The values in the table were not taken from experiment but calculated with r2SCAN in VASP 6.6.1: they gave the maximum gap near the Fermi level, maximum shift of a host atom and maximum atomic spin moment of 9 point defects in crystals that contain tungsten.

```
crystal     crystal structure                                     defect  max. gap near the Fermi level (eV)  max. shift of a host atom (Å)  max. spin moment of an atom (μB)
MnWO4                    P2/c                W vacancy, cell of 23 atoms                                0.35                           0.39                               3.8
WTeSe                       –  W-on-Se antisite, sheet, cell of 36 atoms                                0.47                           0.13                               1.1
WO3                 ReO3 type           H interstitial, cell of 33 atoms                                0.52                           0.00                               0.4
WMoO6                    P4mm           F interstitial, cell of 33 atoms                                0.98                           0.25                               0.7
NaLaW2O8                  I-4  W vacancy (site 1 of 2), cell of 23 atoms                                1.29                           1.14                               0.4
Sc3Al3WO12                 R3               Al vacancy, cell of 37 atoms                                1.64                           0.87                               0.7
Ba2SrWO6                  R-3               Ba vacancy, cell of 29 atoms                                3.08                           0.28                               0.5
Ba2CdWO6                Fm-3m               Ba vacancy, cell of 29 atoms                                3.33                           0.13                               0.3
Ba2ZnWO6                Fm-3m               Ba vacancy, cell of 39 atoms                                3.39                           0.08                               0.1
```

At one end of the range stood the Ba vacancy in Ba2ZnWO6, with a maximum gap near the Fermi level of 3.39 eV, the largest maximum gap near the Fermi level in the table. At the other end stood the W vacancy in MnWO4, with 0.35 eV. The table showed a tendency for the maximum atomic spin moment to be smaller in crystals whose maximum gap near the Fermi level was larger. One exception was the Al vacancy in Sc3Al3WO12. Its maximum gap near the Fermi level of 1.64 eV was larger than the 0.52 eV of the H interstitial in WO3, but its maximum atomic spin moment of 0.7 μB was larger than the 0.4 μB of the H interstitial in WO3.